Listed below are 10 crystals of two elements with their basal-plane product of resistivity and mean free path, density of states near the Fermi level and c-axis Drude plasma energy. These are calculated values, obtained with PBEsol in VASP.

| crystal | basal-plane product of resistivity and mean free path (×10⁻¹⁶ Ω m²) | DOS within 0.2 eV of the Fermi level (states/eV per atom) | c-axis Drude plasma energy (eV) |
|---|---|---|---|
| In3Ag2 (P-3m1) | 11.075 | 0.395 | 7.870 |
| InAu2 (I4/mcm) | 14.242 | 0.288 | 7.728 |
| MnPd (P4/mmm) | 13.427 | 0.443 | 7.154 |
| CuIr (P3m1) | 6.700 | 0.828 | 5.579 |
| NbAl2 (P6/mmm) | 12.159 | 0.582 | 5.017 |
| NbPd3 (I4/mmm) | 11.541 | 0.466 | 3.692 |
| Ti2Cu (I4/mmm) | 14.943 | 0.602 | 3.689 |
| MgPd3 (I4/mmm) | 15.100 | 0.684 | 3.486 |
| Ti3Ag (I4/mmm) | 8.317 | 1.458 | 2.807 |
| ZrTi (P-3m1) | 14.319 | 1.048 | 2.771 |

The density of states near the Fermi level is highest for Ti3Ag and lowest for InAu2, at 1.458 states/eV per atom and 0.288 states/eV per atom. There is a general tendency for the c-axis Drude plasma energy to be lower where the density of states near the Fermi level is higher. For CuIr and NbPd3 the tendency is reversed. The density of states near the Fermi level is 0.828 states/eV per atom for CuIr and 0.466 states/eV per atom for NbPd3, while the c-axis Drude plasma energy is 5.579 eV and 3.692 eV, so that the c-axis Drude plasma energy of CuIr is higher despite its higher density of states near the Fermi level.